Here are 10 films that contain germanium, each with its surface energy and mean nearest-neighbour distance as calculated by r2SCAN. The calculations were run in GPAW 26.7.0.

```
crystal,crystal structure,film,surface energy (J/m²),mean nearest-neighbour distance (Å)
TiGe2(010),Fddd,10.7 Å,1.345,2.6041
RuGe(110),CsCl type,4.2 Å,1.491,2.5677
VWSi2Ge2(110),P4/mmm,4.6 Å,1.771,2.5250
Ti2SiGe(100),Pmn2_1,5.5 Å,1.736,2.4909
TiNiSiGe(100),Pmn2_1,7.7 Å,1.235,2.4066
TiCoSiGe(100),Pmn2_1,5.7 Å,1.491,2.3805
CoGe(001),P2_13,4.6 Å,1.366,2.3253
GeC(001),rock salt,6.5 Å,0.876,2.1422
Si2GeC(110),I-42d,8.8 Å,1.637,1.9975
Si2GeC5(010),Cm,6.0 Å,2.274,1.6291
```

The highest surface energy belongs to Si2GeC5(010) (2.274 J/m²), while GeC(001) has the lowest (0.876 J/m²). Among these crystals, no consistent link between the surface energy and the mean nearest-neighbour distance stands out. Of the crystals in the table, 6 contain silicon. Their mean surface energy is 1.691 J/m², against 1.270 J/m² for the others.